Outward shift of the neighbours and defect formation energy of point defects in crystals that contain silicon

Each row is one of 15 point defects in crystals that contain silicon. The columns give the outward shift of the neighbours and defect formation energy. These are calculated values, obtained with PBE in Quantum ESPRESSO.

| crystal | crystal structure | defect | mean outward shift of neighbours (Å) | defect formation energy (eV) |
|---|---|---|---|---|
| SiC | P6_3mc | C-on-Si antisite (site 1 of 2), cell of 32 atoms | −0.181 | 3.3 |
| Si | diamond | Si vacancy, cell of 31 atoms | −0.107 | 3.7 |
| TiSiC2 | P3m1 | C vacancy (site 1 of 8), cell of 47 atoms | −0.032 | 1.0 |
| V6SiGe | Pm-3 | Si-on-Ge antisite, cell of 32 atoms | −0.031 | −0.5 |
| CoSi | P2_13 | Si vacancy, cell of 31 atoms | −0.018 | 1.4 |
| VNiSi | half-Heusler | V-on-Ni antisite, cell of 24 atoms | 0.006 | 0.6 |
| TiTa2Si4Ge2 | C2 | Ti-on-Si antisite (next to 5 Si, 2 Ta and 3 Ti), cell of 27 atoms | 0.033 | 1.0 |
| HfNiSi | I-4m2 | Si vacancy, −0.75% biaxial strain in the (001) plane, cell of 23 atoms | 0.086 | 4.2 |
| NbSiC2 | R3m | Nb vacancy, cell of 27 atoms | 0.094 | 3.2 |
| Si2Ge3SnN8 | Pm | Ge vacancy (site 2 of 3), cell of 27 atoms | 0.103 | 8.8 |
| SiGeO4 | P-42_1m | Si vacancy, cell of 23 atoms | 0.116 | 13.7 |
| SiS2 | I-42d | S-on-Si antisite, cell of 24 atoms | 0.129 | 5.2 |
| Mg4SiGeO8 | P3m1 | Ge-on-Mg antisite (site 1 of 2), cell of 28 atoms | 0.148 | 5.1 |
| Si3Ge3N8 | R-3m | Si vacancy (4-fold site), cell of 27 atoms | 0.190 | 9.7 |
| Si5GeN8 | R-3m | Si vacancy (4-fold site), cell of 27 atoms | 0.205 | 9.6 |

- The Si vacancy in SiGeO4 has the highest defect formation energy in the table, 13.7 eV. The Si-on-Ge antisite in V6SiGe has the lowest defect formation energy, −0.5 eV.
- In most cases, the outward shift of the neighbours is larger where the defect formation energy is higher. This is a tendency, not a rule.
- Compare the C-on-Si antisite in SiC and the V-on-Ni antisite in VNiSi. The C-on-Si antisite in SiC has the higher defect formation energy, 3.3 eV against 0.6 eV. But its outward shift of the neighbours is smaller, −0.181 Å against 0.006 Å.
- The Si vacancy in Si and the Ti-on-Si antisite in TiTa2Si4Ge2 also break the trend. Defect formation energy: 3.7 eV for the Si vacancy in Si, 1.0 eV for the Ti-on-Si antisite in TiTa2Si4Ge2. Outward shift of the neighbours: −0.107 Å for the Si vacancy in Si, 0.033 Å for the Ti-on-Si antisite in TiTa2Si4Ge2. So the Si vacancy in Si has the higher defect formation energy but the smaller outward shift of the neighbours.
- The 3 crystals that contain nitrogen have a mean defect formation energy of 9.4 eV. The others have a mean of 3.5 eV.

The defects are neutral. Their energies are for atoms exchanged with the pure elements.